Using VASP with TPSS, I calculated the band gap and volume per atom of 10 crystals of space group Pm, and these are the values. Unlike the other columns, the mean atomic mass follows directly from the formula.

| crystal | band gap (eV) | mean atomic mass (u) | volume per atom (Å³) |
|---|---|---|---|
| Al2Ga3InN6 | 1.47 | 38.5 | 11.889 |
| Al4As3P | 1.79 | 45.5 | 22.572 |
| Ti2PdPtSi4 | 0.00 | 63.7 | 15.255 |
| Zr2TiPb3O9 | 2.47 | 66.4 | 14.038 |
| Ga4As3P | 0.73 | 66.8 | 22.574 |
| NiPd3Si2Ge2 | 0.00 | 72.4 | 14.764 |
| Al2In2SbAs3 | 0.47 | 78.8 | 27.661 |
| In4As3P | 0.00 | 89.4 | 28.514 |
| Ta2W3C2N3 | 0.00 | 97.9 | 10.565 |
| Cu2AgAu3Sn2 | 0.00 | 132.9 | 17.442 |

In the series Al4As3P 1.79 eV, Ga4As3P 0.73 eV, In4As3P 0.00 eV, where one element moves down a group, the band gap falls at each step. Broadly, the band gap falls as the mean atomic mass rises across the table, though not in every case. This does not hold for Al2In2SbAs3 and Ti2PdPtSi4. With 78.8 u against 63.7 u, Al2In2SbAs3 has the higher mean atomic mass, yet its band gap is larger: 0.47 eV against 0.00 eV. With a mean atomic mass of 66.4 u for Zr2TiPb3O9 and 66.8 u for Ga4As3P, the two are close, yet the band gap differs clearly: 2.47 eV against 0.73 eV. Split by whether they contain aluminium, the crystals give mean band gaps of 1.24 eV (the 3 that do) and 0.46 eV (the rest).